This page collects calculated volume per atom and density for 10 crystals that contain molybdenum. The calculations were carried out in the unnamed code at the PBE level. Mean atomic masses are taken from the formulas and are not results of the calculations.

| crystal | structure | mean atomic mass (u) | volume per atom (Å³) | density (g/cm³) |
|---|---|---|---|---|
| Al2MoN3 | P6/mmm | 32 | 16.34 | 3.3 |
| Na3CoMo | Pm-3m | 45 | 39.94 | 1.9 |
| TiMo3Si8 | Cmmm | 47 | 13.73 | 5.6 |
| BeMo | rock salt | 52 | 12.25 | 7.1 |
| MoS | P2_13 | 64 | 15.27 | 7.0 |
| Cu2Mo | F-43m | 74 | 14.88 | 8.3 |
| MoSe3 | Cu3Au type | 83 | 19.43 | 7.1 |
| SrMo3 | Cu3Au type | 94 | 19.60 | 8.0 |
| Ru5Mo | P-62m | 100 | 14.08 | 11.8 |
| Ta2Mo | antifluorite | 153 | 20.46 | 12.4 |

The volume per atom of Na3CoMo, 39.94 Å³, is the largest value in the table. At the other end, 12.25 Å³ is obtained for BeMo. In this table, volume per atom and mean atomic mass do not appear to be related in any clear way.